## Mean nearest-neighbour distance and density of crystals of 5 elements

For 7 crystals of 5 elements we calculated the mean nearest-neighbour distance and density with optB88-vdW in VASP, and the table collects those values. The mean atomic mass column is just worked out from the formula of each crystal.

| crystal | structure | mean nearest-neighbour distance (Å) | density (g/cm³) | mean atomic mass (u) |
|---|---|---|---|---|
| MgCu2SiSe2S2 | Fmm2 | 2.2830 | 4.04 | 50.2 |
| AlGaCuAgTe4 | I-4 | 2.6347 | 5.45 | 97.3 |
| Mg2Hg2TeSe2S | Pm | 2.5950 | 5.49 | 95.9 |
| BaSrZrTiO6 | F-43m | 2.1716 | 5.64 | 46.0 |
| Cu2HgGeTe2S2 | Fmm2 | 2.4495 | 6.00 | 90.0 |
| HfTa2NbGa2Co6 | P3m1 | 2.5044 | 11.64 | 93.9 |
| HfTa2NbCo6Ge2 | P3m1 | 2.5060 | 11.75 | 94.3 |

So the order by mean nearest-neighbour distance and the order by mean atomic mass match exactly, with no exceptions. Among these crystals, AlGaCuAgTe4 has the largest mean nearest-neighbour distance, 2.6347 Å, while BaSrZrTiO6 has the smallest, 2.1716 Å.